The defect formation energy, maximum shift of a host atom and outward shift of the neighbours in the following table were computed in UPET with PET-OMAD-S, for 8 point defects in crystals that contain niobium.

| crystal | crystal structure | defect | defect formation energy (eV) | max. shift of a host atom (Å) | mean outward shift of neighbours (Å) |
|---|---|---|---|---|---|
| TaNbC2 | P4/mmm | Nb vacancy, cell of 31 atoms | 4.4 | 0.051 | −0.012 |
| Ta3NbC4 | Cmmm | Ta vacancy (site 1 of 2), cell of 31 atoms | 4.3 | 0.082 | 0.009 |
| Nb6InSn | Pm-3 | Sn-on-In antisite, cell of 32 atoms | −0.9 | 0.008 | −0.007 |
| Nb3Mo13 | Pm-3m | Mo vacancy (site 4 of 4), cell of 31 atoms | 3.0 | 0.071 | −0.023 |
| TaNbTe8 | P422 | Nb vacancy, cell of 39 atoms | 2.1 | 0.329 | −0.170 |
| Nb3Ge | Pm-3n | Nb-on-Ge antisite, cell of 32 atoms | 0.2 | 0.029 | 0.024 |
| TiTaNbAl9 | Fmm2 | Al vacancy (next to 8 Al, 2 Ta and 2 Ti), cell of 35 atoms | 2.3 | 0.130 | −0.042 |
| TaNbN2 | Amm2 | Nb-on-Ta antisite, +3% biaxial strain in the (11-20) plane, cell of 32 atoms | −0.1 | 0.021 | 0.015 |

The maximum shift of a host atom and the outward shift of the neighbours mostly move in opposite directions here: when the maximum shift of a host atom is larger, the outward shift of the neighbours tends to be smaller. The Ta vacancy in Ta3NbC4 and the Nb vacancy in TaNbC2 go against this. The maximum shift of a host atom of the Ta vacancy in Ta3NbC4 is larger (0.082 Å against 0.051 Å), but its outward shift of the neighbours is larger than that of the Nb vacancy in TaNbC2 (0.009 Å against −0.012 Å). Of the Nb-on-Ge antisite in Nb3Ge and the Sn-on-In antisite in Nb6InSn, the Nb-on-Ge antisite in Nb3Ge has the larger maximum shift of a host atom, 0.029 Å to 0.008 Å, and still its outward shift of the neighbours (0.024 Å) is larger than that of the Sn-on-In antisite in Nb6InSn (−0.007 Å). So this pair breaks the tendency too. The smallest outward shift of the neighbours belongs to the Nb vacancy in TaNbTe8, at −0.170 Å. The largest belongs to the Nb-on-Ge antisite in Nb3Ge, at 0.024 Å.

The energies refer to neutral defects, with the pure elements as the source and sink for atoms.